### Density and band gap across crystals that contain tellurium

Using the unnamed code with PBEsol, the density and band gap were calculated for 11 crystals that contain tellurium, and the results are collected below.

<table>
<tr><th>crystal</th><th>structure</th><th>density (g/cm³)</th><th>band gap (eV)</th></tr>
<tr><td>PtTe</td><td>P4_2/mmc</td><td>10.239</td><td>0.00</td></tr>
<tr><td>Hg2TeSe</td><td>R3m</td><td>7.974</td><td>0.00</td></tr>
<tr><td>TiNiTe4</td><td>P2/m</td><td>7.069</td><td>0.00</td></tr>
<tr><td>Zn2Hg2TeS3</td><td>P3m1</td><td>6.495</td><td>0.00</td></tr>
<tr><td>Cd3HgTe3S</td><td>R3m</td><td>6.245</td><td>0.21</td></tr>
<tr><td>GaAg2BTeSe3</td><td>P1</td><td>6.127</td><td>0.77</td></tr>
<tr><td>NbTeS</td><td>F-43m</td><td>5.857</td><td>0.00</td></tr>
<tr><td>ZnCdTe2</td><td>Cm</td><td>5.822</td><td>0.85</td></tr>
<tr><td>MgCd2Te3</td><td>P3m1</td><td>5.160</td><td>1.05</td></tr>
<tr><td>LiTaTeO6</td><td>Imma</td><td>5.093</td><td>2.32</td></tr>
<tr><td>MgZn3Te2Se2</td><td>C2</td><td>5.040</td><td>1.38</td></tr>
</table>

As a rule, though not without exception, the crystals with a larger band gap show a lower density. Cd3HgTe3S and NbTeS run against this tendency. The band gap of Cd3HgTe3S is larger (0.21 eV against 0.00 eV), yet its density is higher (6.245 g/cm³ against 5.857 g/cm³). Among the crystals listed, PtTe has the highest density (10.239 g/cm³) and MgZn3Te2Se2 the lowest (5.040 g/cm³). Measured band gaps are usually larger than those calculated with PBEsol.